### Calculated volume per atom and maximum zone-centre phonon frequency without LO shift for crystals of space group P-43m

Volume per atom and maximum zone-centre phonon frequency without LO shift were calculated for 9 crystals of space group P-43m with MACE-MPA-0 in MACE 0.3.16 and are collected below.

| crystal | volume per atom (Å³) | max. phonon at Γ, no LO shift (cm⁻¹) |
|---|---|---|
| Rb4ZrSe4 | 37.9 | 253 |
| Hf4GeSn3 | 32.7 | 203 |
| Hg3Sb2P4 | 26.6 | 203 |
| In4AsN3 | 18.7 | 453 |
| Ti4GeC3 | 15.2 | 489 |
| Ga4AsN3 | 14.3 | 389 |
| Al4AsN3 | 12.9 | 548 |
| Ni4N | 10.4 | 632 |
| B4AsN3 | 7.9 | 826 |

Crystals with a higher maximum zone-centre phonon frequency without LO shift mostly have a smaller volume per atom. Exception: Rb4ZrSe4 has the higher maximum zone-centre phonon frequency without LO shift (253 cm⁻¹ vs 203 cm⁻¹ for Hg3Sb2P4), but its volume per atom is larger (37.9 Å³ vs 26.6 Å³). Crystals that contain nitrogen: 5, mean maximum zone-centre phonon frequency without LO shift 570 cm⁻¹. All others: mean 287 cm⁻¹.